For 11 crystals of two elements, the Fermi velocity, volume per atom and density of states near the Fermi level below were calculated with revPBE+D3(BJ) in CP2K.

```
crystal    structure  mean Fermi velocity (×10⁵ m/s)  volume per atom (Å³)  DOS within 0.2 eV of the Fermi level (states/eV per atom)
LaGa2         P6/mmm                             5.1                23.097                                                       0.49
LaH2        fluorite                             5.6                14.491                                                       0.29
Ag3Au     Cu3Au type                            11.0                16.450                                                       0.25
LaCu2         P6/mmm                             5.4                19.658                                                       0.61
TeSe     zinc blende                             4.7                36.558                                                       0.98
LuB2          P6/mmm                             6.9                10.725                                                       0.28
AuHg3     Cu3Au type                             9.7                20.773                                                       0.38
ZnAg       CsCl type                            14.4                14.895                                                       0.23
AlAs       rock salt                             7.6                17.389                                                       0.37
BN           WC type                             8.9                 5.738                                                       0.21
MgB2          P6/mmm                             8.6                 9.235                                                       0.23
```

The largest volume per atom belongs to TeSe, at 36.558 Å³, and the smallest volume per atom to BN, at 5.738 Å³. Crystals with a larger volume per atom mostly have a higher density of states near the Fermi level. Compare Ag3Au and LaH2: Ag3Au has the larger volume per atom (16.450 Å³, 14.491 Å³), but the lower density of states near the Fermi level (0.25 states/eV per atom, 0.29 states/eV per atom).